Here 12 crystals of two elements are listed with minimum direct gaps. These values were calculated in VASP with HSEsol. Relaxation of the structures was done separately, with PBE. The mean atomic mass is not a calculated result. It follows from the formula.

| crystal | structure | mean atomic mass (u) | minimum direct gap (eV) |
|---|---|---|---|
| AlF3 | ReO3 type | 21.0 | 10.5 |
| ScF3 | ReO3 type | 25.5 | 9.1 |
| BaCl2 | fluorite | 69.4 | 6.8 |
| AlN | wurtzite | 20.5 | 5.3 |
| TiO2 | P6_222 | 26.6 | 5.0 |
| SnO2 | P3_221 | 50.2 | 3.3 |
| NaS | P-62m | 27.5 | 2.8 |
| BaTe | rock salt | 132.5 | 2.7 |
| CdS | zinc blende | 72.2 | 1.9 |
| SnS | Pnma | 75.4 | 1.6 |
| Hf8O13 | R-3 | 77.9 | 1.4 |
| Ti8O13 | R-3 | 28.1 | 0.6 |

At 10.5 eV, AlF3 has the largest minimum direct gap in the table. At the other end stands Ti8O13, with 0.6 eV. A higher mean atomic mass mostly goes with a smaller minimum direct gap. This is a tendency, not a strict rule. Compare BaTe with Ti8O13. The mean atomic mass of BaTe is higher: 132.5 u against 28.1 u. The minimum direct gap of BaTe is larger: 2.7 eV against 0.6 eV. Crystals that contain sulfur number 3. Their minimum direct gap averages 2.1 eV. The rest average 5.0 eV.